### Calculated mean nearest-neighbour distance and density of states near the Fermi level for crystals that contain indium

Below are the mean nearest-neighbour distance and density of states near the Fermi level of 16 crystals that contain indium. They were calculated with Quantum ESPRESSO 7.5, using rev-vdW-DF2.

| crystal | mean nearest-neighbour distance (Å) | DOS within 0.2 eV of the Fermi level (states/eV per atom) |
|---|---|---|
| LiInO2 (P4/mmm) | 2.0126 | 0.10 |
| InBN2 (P3m1) | 1.8662 | 0.63 |
| GaInGe2Te5 (R3m) | 2.8636 | 0.30 |
| YIn3 (Cu3Au type) | 3.2491 | 0.44 |
| InGe2SbTe5 (P3m1) | 2.9323 | 0.33 |
| AlInB2N4 (P3m1) | 1.7413 | 0.06 |
| InPbS (R-3m) | 2.6926 | 0.58 |
| InBSbN (P3m1) | 2.1637 | 0.31 |
| InCuSi (I4mm) | 2.6548 | 0.41 |
| InAuAsCl (P3m1) | 2.6286 | 0.47 |
| InAg3 (Cu3Au type) | 2.9634 | 0.30 |
| InCuBi (I4mm) | 2.8951 | 0.42 |
| InAgSi (I4mm) | 2.8758 | 0.43 |
| InAuSi (I4mm) | 2.8283 | 0.46 |
| InCd3 (Cu3Au type) | 3.1844 | 0.36 |
| ScInPI (P4mm) | 2.8547 | 0.10 |

The highest density of states near the Fermi level was found for InBN2, at 0.63 states/eV per atom. The lowest density of states near the Fermi level belonged to AlInB2N4, at 0.06 states/eV per atom. In these results, density of states near the Fermi level and mean nearest-neighbour distance did not appear to be related in any clear way. For InCuSi 0.41 states/eV per atom, InAgSi 0.43 states/eV per atom, InAuSi 0.46 states/eV per atom, in which one element moved down its group, the density of states near the Fermi level went up at every step. Calculations of this kind did not show whether all of these crystals can be made, and some exist only on paper.